**Computed densities of states near the Fermi level of some crystals that contain oxygen**

The table collects calculated densities of states near the Fermi level for 8 crystals that contain oxygen. The method was r2SCAN+rVV10, and the program VASP. The geometries were not relaxed with the method used here but beforehand with r2SCAN+D3(BJ). Note the difference in kind: the mean atomic mass comes from the formula, not from the calculations.

| crystal | mean atomic mass (u) | DOS within 0.2 eV of the Fermi level (states/eV per atom) |
|---|---|---|
| CuO2 (rutile) | 32 | 0.7 |
| CuO2 (I4_1/amd) | 32 | 0.7 |
| TiClO (Pmmn) | 33 | 0.5 |
| Cu2GeSnO6 (Pmm2) | 41 | 0.5 |
| CuSnO2 (P4mm) | 54 | 0.3 |
| CuSn3O4 (P4mm) | 60 | 0.2 |
| SnO (P4/nmm) | 67 | 0.0 |
| Hg2GeSnO5 (P3m1) | 75 | 0.2 |

As a rule, though not always, the crystals whose density of states near the Fermi level is higher are those whose mean atomic mass is lower. An exception is Hg2GeSnO5: its density of states near the Fermi level is higher than that of SnO (0.2 states/eV per atom against 0.0 states/eV per atom), yet its mean atomic mass is higher (75 u against 67 u). The 5 crystals that contain tin have a mean density of states near the Fermi level of 0.2 states/eV per atom, the others one of 0.6 states/eV per atom.